## Calculation of density of states near the Fermi level, Fermi velocity and density for crystals that contain aluminium

For 8 crystals that contain aluminium, the density of states near the Fermi level, Fermi velocity and density were calculated with Quantum ESPRESSO at the PBEsol level. The results are given in the table.

| crystal | DOS within 0.2 eV of the Fermi level (states/eV per atom) | mean Fermi velocity (×10⁵ m/s) | density (g/cm³) |
|---|---|---|---|
| AlP (P6_3/mmc) | 0.2 | 4.268 | 2.5 |
| AlInSbN (R3m) | 0.2 | 4.545 | 5.4 |
| Al3Rh (Cu3Au type) | 0.3 | 6.165 | 5.4 |
| Li2AlRh (F-43m) | 0.3 | 7.895 | 4.6 |
| Al2CuRh (P2/m) | 0.3 | 6.953 | 6.8 |
| Ta2AlCu (Pmmm) | 0.5 | 3.763 | 12.2 |
| AlCo2Mo (Cmmm) | 0.8 | 2.822 | 8.3 |
| TaAlAgRu (F-43m) | 0.9 | 2.589 | 11.2 |

The highest density in the table is found for Ta2AlCu (12.2 g/cm³), and the lowest for AlP (2.5 g/cm³). A tendency is observed for the density to be higher where the density of states near the Fermi level is higher. Not every pair fits. For Li2AlRh the density of states near the Fermi level is 0.3 states/eV per atom and the density is 4.6 g/cm³. For AlInSbN they are 0.2 states/eV per atom and 5.4 g/cm³. The density of Li2AlRh is lower, although its density of states near the Fermi level is higher.